Given below are formation energy and density of 12 crystals that contain silicon, as calculated with PBEsol using VASP. The mean atomic mass column is fixed by composition and is not a result of the calculations.

| crystal | structure | formation energy (eV/atom) | density (g/cm³) | mean atomic mass (u) |
|---|---|---|---|---|
| SiC | P6_3mc | -0.27 | 3.216 | 20 |
| Si5SnC6 | Pm | -0.03 | 4.098 | 28 |
| HfSiO4 | Cmmm | -3.06 | 7.414 | 45 |
| NbNiSi2 | Pmm2 | -0.43 | 6.350 | 52 |
| Ti3WSi4 | Pmm2 | -0.47 | 6.303 | 55 |
| Ni3SiGe | Cmcm | -0.42 | 7.556 | 55 |
| Zr3Hf2Si2N3 | Immm | -1.10 | 8.312 | 73 |
| SiGe10Pb | P1 | 0.16 | 6.292 | 80 |
| Y6Tl2SiC | Fm-3m | -0.42 | 6.227 | 98 |
| NiPd3Pt2Si2Ge | Pm | -0.66 | 11.962 | 100 |
| Pt4Si3Ge | R3m | -0.54 | 12.961 | 117 |
| Pt6SiGe3 | C2/m | -0.50 | 15.033 | 142 |

Where the density is higher, the formation energy is usually lower. The trend is not followed by Pt6SiGe3 and HfSiO4. The density of Pt6SiGe3 is higher (15.033 g/cm³, against 7.414 g/cm³ for HfSiO4), while the formation energy of Pt6SiGe3, at -0.50 eV/atom, is higher than the -3.06 eV/atom of HfSiO4.

Another exception is given by Ni3SiGe and Ti3WSi4. The density of Ni3SiGe is higher, at 7.556 g/cm³ against 6.303 g/cm³, but its formation energy of -0.42 eV/atom is higher than that of Ti3WSi4, which is -0.47 eV/atom. Of all entries, SiGe10Pb has the highest formation energy (0.16 eV/atom) and HfSiO4 the lowest (-3.06 eV/atom).